## Table of density, formation energy and mean nearest-neighbour distance for crystals of space group R3m that contain strontium

The table below lists 14 crystals of space group R3m that contain strontium. For each crystal it gives the density, formation energy and mean nearest-neighbour distance. All values were calculated with SevenNet-0 in SevenNet 0.13.0.

```
crystal      density (g/cm³)  formation energy (eV/atom)  mean nearest-neighbour distance (Å)
SrCaTeS                  3.9                       -1.89                                3.049
SrZrHfPbO6               7.4                       -2.92                                2.159
BaSrNF                   5.0                       -1.81                                2.688
Sr3LaTa3O12              7.3                       -3.11                                2.078
Cs2Ba3Sr3                3.0                        0.15                                4.328
SrZrNi2Sb2               6.4                       -0.71                                2.665
Rb2Ba3Sr3                2.8                        0.11                                4.263
BaSrZr2O6                5.5                       -3.25                                2.238
Ba3Na2Sr3                2.8                        0.01                                4.072
K2Ba3Sr3                 2.6                        0.08                                4.170
SrCaPt3O8                7.6                       -1.35                                2.103
BaSrHf2O6                7.8                       -3.41                                2.254
SrEuNF                   6.1                       -1.95                                2.560
BaSrNb6O12               6.4                       -2.17                                2.116
```

Which crystal has the highest density? The answer is BaSrHf2O6, with 7.8 g/cm³. The lowest density is found for K2Ba3Sr3, with 2.6 g/cm³. There is a tendency in the table. Crystals with a higher density generally show a smaller mean nearest-neighbour distance. It holds for most crystals, but not necessarily for all. Take BaSrHf2O6 and Sr3LaTa3O12 as a counterexample. Their density values are 7.8 g/cm³ and 7.3 g/cm³. Their mean nearest-neighbour distance values are 2.254 Å and 2.078 Å. So BaSrHf2O6 has the higher density, but its mean nearest-neighbour distance is larger. Here one element moves down its group: K2Ba3Sr3 2.6 g/cm³, Rb2Ba3Sr3 2.8 g/cm³, Cs2Ba3Sr3 3.0 g/cm³. The density becomes larger with every step.